Minimum direct gaps across crystals of space group P3m1

Calculations with r2SCAN+D3(BJ) in GPAW supplied the minimum direct gaps for the 9 crystals of space group P3m1 listed here. All structures entered the calculations already relaxed, the relaxation having been done with PBEsol. No calculation was needed for the mean atomic mass, which is fixed by the composition of each crystal.

```
crystal	minimum direct gap (eV)	mean atomic mass (u)
Ga3AsP2	1.770	58
AlGaInSb3	0.262	96
MgZnPI	1.320	62
Al4As3P	2.292	45
AlGaIn2As4	0.374	78
Zn2Cd2SeS3	1.305	66
Al4SbAs3	1.047	57
GaInAsP	0.292	73
Cu5AuI6	1.264	106
```

The largest minimum direct gap in the table belongs to Al4As3P (2.292 eV), the smallest to AlGaInSb3 (0.262 eV). Where the mean atomic mass is higher, the minimum direct gap is generally smaller. The tendency does not hold everywhere. For Cu5AuI6, the mean atomic mass is 106 u, above the 73 u of GaInAsP, but the minimum direct gap of Cu5AuI6, 1.264 eV, is larger than that of GaInAsP, 0.292 eV.